Mean nearest-neighbour distance, surface energy, work function and band gap of films that contain tin

In the table below, 9 films that contain tin are listed together with their mean nearest-neighbour distance, surface energy, work function and band gap, which were calculated with r2SCAN+rVV10 using the unnamed plane-wave code.

| crystal | crystal structure | film | mean nearest-neighbour distance (Å) | surface energy (J/m²) | work function (eV) | band gap (eV) |
|---|---|---|---|---|---|---|
| HfSnO4(010) | Cmmm | 3.5 Å | 2.0346 | 2.41 | 5.94 | 0.0 |
| NiSn(001) | Pnma | 8.7 Å | 2.5173 | 1.42 | 4.39 | 0.0 |
| La2Ni2Sn(100) | P4/mbm | 11.2 Å | 2.6658 | 1.29 | 2.47 | 0.0 |
| CoSn2(101) | I4/mcm | 10.2 Å | 2.6020 | 1.02 | 4.45 | 0.0 |
| NiIrSn4(101) | P4/mmm | 14.5 Å | 2.6775 | 0.94 | 4.43 | 0.0 |
| Ba4CdHgSn2(10-10) | R-3m | 8.7 Å | 3.4719 | 0.69 | 2.80 | 0.0 |
| SnPb2Se3(11-20) | P-3m1 | 6.4 Å | 2.8879 | 0.67 | 4.07 | 0.0 |
| SnPb2Te2Se(10-10) | P-3m1 | 3.9 Å | 2.9161 | 0.63 | 4.09 | 0.0 |
| AuPdSn8(010) | C222 | 17.3 Å | 2.7786 | 0.60 | 4.14 | 0.0 |

Crystals with a higher surface energy mostly have a smaller mean nearest-neighbour distance. Ba4CdHgSn2(10-10) and AuPdSn8(010) run against this tendency. Although Ba4CdHgSn2(10-10) has the higher surface energy (0.69 J/m², compared with 0.60 J/m² for AuPdSn8(010)), its mean nearest-neighbour distance of 3.4719 Å is larger than the 2.7786 Å of AuPdSn8(010). Of the crystals listed, HfSnO4(010) has the highest surface energy, at 2.41 J/m², and AuPdSn8(010) the lowest, at 0.60 J/m².